Crystals of space group P3m1 and their minimum direct gaps

Below you'll find minimum direct gaps for 6 crystals of space group P3m1. These are calculated values. I used PySCF with PBE+D3(BJ). The structures were relaxed first, with PBE. These calculations used them as they were. The mean atomic mass only depends on the formula. It isn't one of the calculated values.

| crystal | mean atomic mass (u) | minimum direct gap (eV) |
|---|---|---|
| AlInP2 | 51 | 1.275 |
| LiAgF2 | 38 | 1.809 |
| Al2GaAsP2 | 43 | 1.529 |
| AlGaInP3 | 51 | 0.974 |
| AlGaInN3 | 42 | 1.707 |
| Cd4Te3Se | 114 | 0.320 |

For minimum direct gap, LiAgF2 is at the top with 1.809 eV. Cd4Te3Se is at the bottom with 0.320 eV. Mean atomic mass and minimum direct gap tend to go opposite ways. Where the mean atomic mass is higher, the minimum direct gap is usually smaller.